Results: volume per atom and shortest interatomic distance of crystals that contain oxygen

In the table, 8 crystals that contain oxygen are listed together with their volume per atom and shortest interatomic distance, obtained from r2SCAN+rVV10 calculations performed in the unnamed code.

```
crystal    structure  volume per atom (Å³)  shortest distance (Å)
CeO2       CdI2 type                  16.4                   2.26
SnO           P4/nmm                  17.1                   2.22
SnO         litharge                  17.1                   2.22
PbO2       CdI2 type                  14.3                   2.21
SnO             Cmce                  17.7                   2.14
HfO2       CdI2 type                  13.7                   2.10
Rh2O3    tetradymite                  10.7                   1.98
SiO2       CdI2 type                   9.3                   1.79
```

Of the crystals listed, CeO2 has the largest shortest interatomic distance, 2.26 Å, and SiO2 has the smallest shortest interatomic distance, 1.79 Å. The volumes per atom roughly follow the shortest interatomic distances, with the larger volumes per atom found mostly among the crystals of larger shortest interatomic distance. Compare CeO2 and SnO (Cmce): the shortest interatomic distance is larger for CeO2 (2.26 Å against 2.14 Å), whereas the volume per atom of CeO2 is smaller (16.4 Å³ against 17.7 Å³). This does not follow the tendency.